## Results for crystals of the Cu3Au type: electron–phonon coupling constant, Poisson's ratio and Young's modulus

The table lists the electron–phonon coupling constant, Poisson's ratio and Young's modulus of 10 crystals of the Cu3Au type, which we calculate with r2SCAN in the unnamed code.

<table>
<tr><th>crystal</th><th>electron–phonon coupling λ</th><th>Poisson's ratio</th><th>Young's modulus (GPa)</th></tr>
<tr><td>Ag3Pt</td><td>0.123</td><td>0.3766</td><td>101.08</td></tr>
<tr><td>CuAg3</td><td>0.170</td><td>0.3434</td><td>107.85</td></tr>
<tr><td>NbIr3</td><td>0.224</td><td>0.2336</td><td>541.41</td></tr>
<tr><td>TaRh3</td><td>0.237</td><td>0.2594</td><td>413.54</td></tr>
<tr><td>LuAl3</td><td>0.244</td><td>0.1694</td><td>175.46</td></tr>
<tr><td>ZrIr3</td><td>0.320</td><td>0.2605</td><td>416.63</td></tr>
<tr><td>TiAl3</td><td>0.328</td><td>0.2227</td><td>193.21</td></tr>
<tr><td>YIn3</td><td>0.497</td><td>0.2944</td><td>74.54</td></tr>
<tr><td>NiW3</td><td>0.561</td><td>0.3696</td><td>225.79</td></tr>
<tr><td>NiMo3</td><td>0.599</td><td>0.3619</td><td>211.27</td></tr>
</table>

NiMo3 has the largest electron–phonon coupling constant in the table, 0.599, and Ag3Pt has the smallest electron–phonon coupling constant, 0.123. In this table, electron–phonon coupling constant and Young's modulus show no clear relation.